# Computed maximum gap near the Fermi level and maximum atomic spin moment for nitrogen vacancies in crystals that contain nitrogen

All values in the table were calculated with PBE using GPAW 26.7.0. They cover the maximum gap near the Fermi level and maximum atomic spin moment of 9 nitrogen vacancies in crystals that contain nitrogen. All calculations start from structures previously relaxed with PBEsol.

\begin{tabular}{lrrrr}
\hline
crystal & crystal structure & defect & max. gap near the Fermi level (eV) & max. spin moment of an atom (μB) \\
\hline
Ge2SiN4 & Cc & N vacancy (site 3 of 4), cell of 27 atoms & 0.75 & 0.15 \\
Si3Ge3N8 & R3 & N vacancy (next to 2 Ge and 1 Si), cell of 27 atoms & 0.94 & 0.12 \\
Si5GeN8 & I-4 & N vacancy (next to 1 Ge and 2 Si), cell of 27 atoms & 1.25 & 0.16 \\
ScAl2GaN4 & Pm & N vacancy (next to 1 Al, 1 Ga and 2 Sc), +3\% biaxial strain in the (010) plane, cell of 31 atoms & 1.25 & 0.12 \\
SiGeN2O & Cm & N vacancy (next to 1 Ge and 2 Si), cell of 29 atoms & 1.66 & 0.16 \\
Si3N4 & I-43d & N vacancy, cell of 27 atoms & 1.88 & 0.10 \\
Al3GaB2N6 & Cm & N vacancy (site 6 of 6), cell of 35 atoms & 2.39 & 0.09 \\
Al2GaN3 & Cm & N vacancy (site 2 of 6), cell of 35 atoms & 2.45 & 0.07 \\
BN & wurtzite & N vacancy, +1.5\% biaxial strain in the (0001) plane, cell of 35 atoms & 3.17 & 0.05 \\
\hline
\end{tabular}

Crystals that contain germanium, 4 in total, average 0.15 μB in maximum atomic spin moment. The remaining crystals average 0.09 μB. A larger maximum atomic spin moment mostly goes with a smaller maximum gap near the Fermi level. The N vacancy in SiGeN2O has a larger maximum atomic spin moment than the N vacancy in Si3Ge3N8, 0.16 μB against 0.12 μB, but a larger maximum gap near the Fermi level, 1.66 eV against 0.94 eV. This runs against the trend.